# Table of density of states near the Fermi level, volume per atom, density and band gap for crystals that contain magnesium

The table below lists the density of states near the Fermi level, volume per atom, density and band gap of 8 crystals that contain magnesium, as calculated with PBE in VASP.

| crystal | structure | DOS within 0.2 eV of the Fermi level (states/eV per atom) | volume per atom (Å³) | density (g/cm³) | band gap (eV) |
|---|---|---|---|---|---|
| CaMg2Al2 | Cm | 0.402 | 24.48 | 1.94 | 0.000 |
| MgAl | CsCl type | 0.372 | 19.42 | 2.19 | 0.000 |
| Mg2Zn | P-6m2 | 0.372 | 20.04 | 3.15 | 0.000 |
| MgAl2Cu | Cmcm | 0.275 | 16.63 | 3.54 | 0.000 |
| Mg6Cd2CN | P4/mmm | 0.318 | 17.28 | 3.81 | 0.000 |
| MgZn2 | cubic Laves | 0.252 | 16.74 | 5.13 | 0.000 |
| MgTl2C2 | P-3m1 | 0.364 | 17.51 | 8.67 | 0.000 |
| MgPt4Sn | F-43m | 0.706 | 18.16 | 14.07 | 0.000 |

The volumes per atom range from 16.63 Å³ for MgAl2Cu to 24.48 Å³ for CaMg2Al2. A broad positive relation between volume per atom and density of states near the Fermi level is observed: a larger volume per atom mostly goes with a higher density of states near the Fermi level. This does not hold for Mg2Zn compared with MgPt4Sn. With a larger volume per atom, 20.04 Å³ versus 18.16 Å³, Mg2Zn nonetheless has a lower density of states near the Fermi level, 0.372 states/eV per atom versus 0.706 states/eV per atom. For the subset of 3 crystals that contain aluminium, the average volume per atom amounts to 20.18 Å³, whereas the other crystals average 17.95 Å³.